Bulk modulus, volume per atom and formation energy of crystals of two elements

I calculated the bulk modulus, volume per atom and formation energy of 9 crystals of two elements with vdW-DF-C09. The program used was SIESTA 5.4.2. The results are collected in the table.

| crystal | structure | bulk modulus (GPa) | volume per atom (Å³) | formation energy (eV/atom) |
|---|---|---|---|---|
| VAu3 | Cu3Au type | 159.20 | 16.9 | 0.12 |
| LaCu | CsCl type | 56.50 | 22.4 | 0.00 |
| SnSb | rock salt | 56.30 | 29.0 | -0.05 |
| PdPb2 | I4/mmm | 61.78 | 23.9 | -0.14 |
| InN | zinc blende | 123.48 | 15.9 | -0.17 |
| ScAg | CsCl type | 96.10 | 19.2 | -0.32 |
| Mg3P2 | P-3m1 | 62.92 | 19.7 | -0.66 |
| Al3S4 | Fd-3m | 87.06 | 18.3 | -1.18 |
| BN | P6_3/mmc | 163.59 | 8.6 | -1.55 |

Of all crystals in the table, BN has the highest bulk modulus, at 163.59 GPa. SnSb has the lowest bulk modulus, at 56.30 GPa. The columns for volume per atom and bulk modulus show a trend. The bulk modulus mostly decreases as the volume per atom increases. Comparing VAu3 and InN shows an exception. The volume per atom is larger for VAu3 (16.9 Å³) than for InN (15.9 Å³). The bulk modulus, however, is higher for VAu3 (159.20 GPa) than for InN (123.48 GPa).